# Calculated mean nearest-neighbour distance, band gap and effective electron mass of crystals of space group P2_1/m

The values in the table below are the mean nearest-neighbour distance, band gap and effective electron mass of 7 crystals of space group P2_1/m, calculated with rev-vdW-DF2 using VASP 6.6.1.

| crystal | mean nearest-neighbour distance (Å) | band gap (eV) | electron mass (mₑ) |
|---|---|---|---|
| SbAsS2I2 | 2.6249 | 1.34 | 0.291 |
| Sn2SeS | 2.6997 | 0.63 | 0.211 |
| PbSeO3 | 1.8921 | 2.87 | 0.496 |
| GeBiSbTe4 | 2.9952 | 0.36 | 0.118 |
| PbSnS2 | 2.7214 | 0.88 | 0.259 |
| HfS3 | 2.3419 | 1.03 | 0.639 |
| Pb3SeO6 | 1.9743 | 2.04 | 1.128 |

The band gap ranges from 0.36 eV for GeBiSbTe4 up to 2.87 eV for PbSeO3. The mean nearest-neighbour distance and the band gap broadly run against each other here, so that a larger mean nearest-neighbour distance usually comes with a smaller band gap. SbAsS2I2 and HfS3 go against the trend. With a mean nearest-neighbour distance of 2.6249 Å, SbAsS2I2 lies above HfS3 at 2.3419 Å, while its band gap is larger, at 1.34 eV against 1.03 eV.